# Computed volume per atom, elastic constant C44 and elastic constant C11 for crystals of space group P-3m1

We calculated the volume per atom, elastic constant C44 and elastic constant C11 of 11 crystals of space group P-3m1 with rVV10 in the unnamed plane-wave code. The results are collected in the table.

| crystal | volume per atom (Å³) | C44 (GPa) | C11 (GPa) |
|---|---|---|---|
| WMoS4 | 18.570 | 14.1 | 216 |
| WMoSe4 | 21.354 | 14.1 | 169 |
| Sc2Ge2S5 | 21.401 | 13.9 | 110 |
| TaWSe4 | 22.169 | 10.0 | 157 |
| PtTeSe | 24.107 | 23.5 | 143 |
| ZrTeSe | 28.670 | 12.1 | 85 |
| Sc2Ge2Te5 | 29.759 | 17.0 | 75 |
| Zr2Te3Se | 30.194 | 13.2 | 73 |
| Ga2GeBi2Te7 | 31.669 | 5.2 | 46 |
| Y2Ge2Te5 | 32.195 | 15.9 | 69 |
| GeBi2Sb2Te7 | 33.963 | 28.5 | 73 |

Of the crystals listed, GeBi2Sb2Te7 has the highest elastic constant C44 (28.5 GPa) and Ga2GeBi2Te7 the lowest (5.2 GPa). In this table, the volume per atom and the elastic constant C44 show no clear relation. For Ga2GeBi2Te7 and Y2Ge2Te5, the volume per atom is 31.669 Å³ and 32.195 Å³, nearly the same, whereas the elastic constant C44 is 5.2 GPa and 15.9 GPa.